## Summary of formation energy and minimum direct gap for crystals of four elements

The table below lists the formation energy and minimum direct gap of 14 crystals of four elements. All values were calculated with PBE in CP2K.

```
crystal     structure  formation energy (eV/atom)  minimum direct gap (eV)
LaYSc2O6         P3m1                      -3.356                     3.64
La2ScAlO6       P-6m2                      -3.220                     3.28
Sc2SiSnO7          Cm                      -2.690                     3.92
Ca2SiCO6          R32                      -2.484                     3.99
Na2ZrMoO6          R3                      -2.371                     1.96
Na3SrYSe4       P-43m                      -1.248                     2.52
YScGaN3          P3m1                      -1.188                     1.84
YAlInN3          P2_1                      -0.962                     2.18
ScAlGa2N4       P-42m                      -0.922                     2.70
MgPb2SeS2      I4/mmm                      -0.752                     1.21
BaSrMg4Sb4      P-3m1                      -0.743                     1.23
AlGa3As2P2       P3m1                      -0.401                     0.75
AlInAsP          P3m1                      -0.366                     0.58
GeSnSb4Se8         Cm                      -0.192                     0.30
```

The minimum direct gap and the formation energy mostly move in opposite directions. A crystal with a larger minimum direct gap usually has a lower formation energy. Comparing ScAlGa2N4 with Na2ZrMoO6 shows an exception. The minimum direct gap of ScAlGa2N4 is larger (2.70 eV against 1.96 eV), while its formation energy is higher (-0.922 eV/atom against -2.371 eV/atom). In the comparison of Ca2SiCO6 with LaYSc2O6, the tendency is broken as well. The minimum direct gap is 3.99 eV for Ca2SiCO6 and 3.64 eV for LaYSc2O6, so Ca2SiCO6 has the larger minimum direct gap. The formation energy of Ca2SiCO6 is still higher, with -2.484 eV/atom against -3.356 eV/atom. The 5 crystals that contain oxygen have a mean formation energy of -2.824 eV/atom. For the others, the mean is -0.753 eV/atom. At the upper end of the formation energy values is GeSnSb4Se8, with -0.192 eV/atom. At the lower end is LaYSc2O6, with -3.356 eV/atom.